Band gap and effective hole mass for a set of crystals of space group P-6m2

Using GLLB-SC in GPAW, we obtained the band gap and effective hole mass of 8 crystals of space group P-6m2. The table shows them. Before these calculations, all structures had been relaxed with r2SCAN+D3(BJ).

```
crystal	band gap (eV)	hole mass (mₑ)
WMoSe4	1.4	0.951
AlSe	2.3	0.555
WMoTe2Se2	0.5	0.618
GaInSe2	1.3	0.312
MoTeSe	0.6	0.895
WSeS	1.1	0.778
InSe	1.0	0.221
GaSe	1.8	0.329
```

Here, knowing the band gap says little about the effective hole mass.